# On the defect formation energy and outward shift of the neighbours of point defects in crystals that contain indium

We calculated the defect formation energy and outward shift of the neighbours of 10 point defects in crystals that contain indium with PBE in VASP. The table reports the results.

```
crystal	crystal structure	defect	defect formation energy (eV)	mean outward shift of neighbours (Å)
Ga4InP5	Imm2	P vacancy (next to 2 Ga and 2 In), cell of 29 atoms	2.479	-0.2
Ga3InO6	Cm	O vacancy (site 3 of 6), cell of 29 atoms	4.017	0.0
AlIn4As5	R3m	As vacancy (site 3 of 5), cell of 29 atoms	2.183	-0.3
Al3Ga2InN6	P3m1	Al vacancy (site 2 of 3), cell of 35 atoms	8.296	0.4
Al2GaIn2P5	Cm	P vacancy (next to 2 Al and 2 Ga), cell of 29 atoms	3.752	-0.1
AlGaIn2Sb4	Pmm2	In vacancy, cell of 31 atoms	2.305	-0.4
Ga2InN3	P6_3mc	In vacancy, cell of 35 atoms	5.416	0.1
ZnInAg6	P4/mmm	In vacancy, cell of 31 atoms	0.762	-0.1
Ga5InP6	P3m1	P vacancy (site 1 of 6), cell of 35 atoms	3.311	-0.2
AlGaInSb3	P3m1	Al vacancy, cell of 23 atoms	1.864	-0.5
```

As a rule, a larger outward shift of the neighbours goes with a higher defect formation energy, though the rule need not hold for every pair. One exception is the In vacancy in ZnInAg6. Its outward shift of the neighbours of -0.1 Å exceeds the -0.4 Å of the In vacancy in AlGaIn2Sb4, but its defect formation energy (0.762 eV) is lower than that of the In vacancy in AlGaIn2Sb4 (2.305 eV). Among these crystals, the Al vacancy in Al3Ga2InN6 reaches the highest defect formation energy. The crystal with the lowest defect formation energy is the In vacancy in ZnInAg6. The defects are taken as neutral. Any atom added or removed is exchanged with its pure element.